For 9 crystals that contain iron we calculated the density of states near the Fermi level, net spin moment per atom and degree of spin polarisation near the Fermi level with r2SCAN, using VASP 6.6.1, and collected the results in the table below. All crystal structures were first relaxed with PBEsol, and the calculations were then done on those structures. The mean atomic mass is included for reference. It follows from the formula and involves no calculation of the crystal.

<table>
<tr><th>crystal</th><th>mean atomic mass (u)</th><th>DOS within 0.2 eV of the Fermi level (states/eV per atom)</th><th>net moment per atom (μB)</th><th>degree of spin polarisation (%)</th></tr>
<tr><td>Fe2Co3Ni3 (P4mm)</td><td>58</td><td>0.594</td><td>1.6</td><td>58.2</td></tr>
<tr><td>In2Fe4Co (R-3m)</td><td>73</td><td>0.582</td><td>1.6</td><td>40.9</td></tr>
<tr><td>FeB (I4_1/amd)</td><td>33</td><td>0.562</td><td>0.8</td><td>46.8</td></tr>
<tr><td>FeCoNi2 (F-43m)</td><td>58</td><td>0.957</td><td>1.5</td><td>72.6</td></tr>
<tr><td>Fe2N (P-31m)</td><td>42</td><td>0.853</td><td>1.4</td><td>32.5</td></tr>
<tr><td>FeHO2 (Cmcm)</td><td>22</td><td>0.186</td><td>1.2</td><td>31.5</td></tr>
<tr><td>FeNi (Pmm2)</td><td>57</td><td>0.657</td><td>1.7</td><td>58.6</td></tr>
<tr><td>MnFe4Co3 (Pm)</td><td>57</td><td>0.396</td><td>2.4</td><td>26.7</td></tr>
<tr><td>Fe2Co (Fmmm)</td><td>57</td><td>0.429</td><td>2.4</td><td>40.8</td></tr>
</table>

Across the table, a higher degree of spin polarisation near the Fermi level tends to go with a higher density of states near the Fermi level. Compare FeB with Fe2N. Although FeB has the higher degree of spin polarisation near the Fermi level (46.8 %, against 32.5 %), its density of states near the Fermi level of 0.562 states/eV per atom is lower than the 0.853 states/eV per atom of Fe2N.